The band gaps given here for 7 crystals that contain yttrium are computed values. They come from AM05 calculations carried out with VASP. The atomic positions and cell shapes were taken from a prior r2SCAN relaxation. The column for mean atomic mass needs no calculation. The formula of each crystal determines it.

```json
[
  {"crystal": "YRu2 (P6_3/mmc)", "band gap (eV)": 0.00, "mean atomic mass (u)": 97.0},
  {"crystal": "Y5Ge3 (P6_3/mcm)", "band gap (eV)": 0.00, "mean atomic mass (u)": 82.8},
  {"crystal": "YNi2B2C (I4/mmm)", "band gap (eV)": 0.00, "mean atomic mass (u)": 40.0},
  {"crystal": "Y3Al2N5 (Immm)", "band gap (eV)": 0.51, "mean atomic mass (u)": 39.1},
  {"crystal": "Y3AlInN5 (Imm2)", "band gap (eV)": 0.85, "mean atomic mass (u)": 47.9},
  {"crystal": "Y2C3N6 (C2/m)", "band gap (eV)": 2.45, "mean atomic mass (u)": 27.1},
  {"crystal": "YScNb2O8 (P2)", "band gap (eV)": 3.51, "mean atomic mass (u)": 37.3}
]
```

There is an inverse tendency between mean atomic mass and band gap. Crystals with a higher mean atomic mass mostly show a smaller band gap. Compare Y3AlInN5 with YNi2B2C. The mean atomic mass is 47.9 u for Y3AlInN5 and 40.0 u for YNi2B2C. The band gap, however, is 0.85 eV for Y3AlInN5 and 0.00 eV for YNi2B2C, so that of Y3AlInN5 is larger.

The calculations do not establish that each crystal can be made. Some of the crystals exist only on paper.